# Worked example: density and mean nearest-neighbour distance for crystals of four elements

Each row of the table is one of 11 crystals of four elements. The columns give density and mean nearest-neighbour distance, calculated with PBE and the program SIESTA 5.4.2.

| crystal | density (g/cm³) | mean nearest-neighbour distance (Å) |
|---|---|---|
| SrIn2SbP (P6_3mc) | 5.0 | 2.8702 |
| AlIn4As4P (I4mm) | 5.9 | 2.7085 |
| Cd4Te2SeS (R3m) | 5.4 | 2.6847 |
| Ca3Zr2Te3S4 (I4mm) | 3.8 | 2.6613 |
| Sr2MgReS6 (Fm-3m) | 4.3 | 2.5732 |
| NiPtIr2Si4 (Pm) | 10.8 | 2.4013 |
| Cr2WMoN4 (P-3m1) | 9.9 | 2.0780 |
| TiZnCS (R3m) | 3.9 | 2.0453 |
| ZrZn2GeO6 (R3) | 5.9 | 1.9737 |
| ZrSi5SnC5 (Cm) | 4.3 | 1.9606 |
| LuTa2AlO8 (P2) | 8.3 | 1.9487 |

For SrIn2SbP the mean nearest-neighbour distance is 2.8702 Å, the largest value in the table. For LuTa2AlO8 it is 1.9487 Å, the smallest value. Does the density follow the mean nearest-neighbour distance? For these crystals, no clear pattern emerges. The mean nearest-neighbour distance hardly separates Cr2WMoN4 from TiZnCS: 2.0780 Å against 2.0453 Å. The density separates them clearly: 9.9 g/cm³ against 3.9 g/cm³.